Crystals of space group R3 that contain phosphorus and their band gap and mean nearest-neighbour distance

We ran PBE calculations in VASP on 13 crystals of space group R3 that contain phosphorus, and what you see in the table are the resulting band gap and mean nearest-neighbour distance. You get the mean atomic mass straight from the formula, so it isn't a calculated result.

| crystal | band gap (eV) | mean nearest-neighbour distance (Å) | mean atomic mass (u) |
|---|---|---|---|
| In6AsP5 | 0.321 | 2.59 | 76.6 |
| AlGa2P3 | 1.470 | 2.38 | 43.2 |
| Na3PH6O7 | 4.575 | 1.40 | 12.8 |
| TaMnMoP3 | 0.000 | 2.41 | 70.8 |
| Al6AsP5 | 1.900 | 2.39 | 32.6 |
| InB2P3 | 0.487 | 2.08 | 38.2 |
| Al2InP3 | 1.704 | 2.41 | 43.6 |
| Ga7Sb3AsP3 | 0.418 | 2.46 | 72.9 |
| TaWMoP3 | 0.000 | 2.48 | 92.3 |
| Ga7Sb3P4 | 0.605 | 2.45 | 69.8 |
| Pt4Bi5P3 | 0.000 | 2.57 | 159.8 |
| TaNbMoP3 | 0.000 | 2.51 | 77.1 |
| Ga6AsP5 | 1.150 | 2.39 | 54.0 |

If you sort by band gap, the mean atomic mass mostly goes down, so a larger band gap tends to come with a lower mean atomic mass. Not every crystal fits, though. In6AsP5 has a band gap of 0.321 eV against 0.000 eV for TaMnMoP3, but its mean atomic mass, at 76.6 u, is higher than the 70.8 u of TaMnMoP3. Now follow one series down a group of the periodic table: Al6AsP5 1.900 eV, Ga6AsP5 1.150 eV, In6AsP5 0.321 eV. The band gap goes down at each step. Averaged over the 3 crystals that contain molybdenum, the band gap is 0.000 eV, while the others come to 1.263 eV.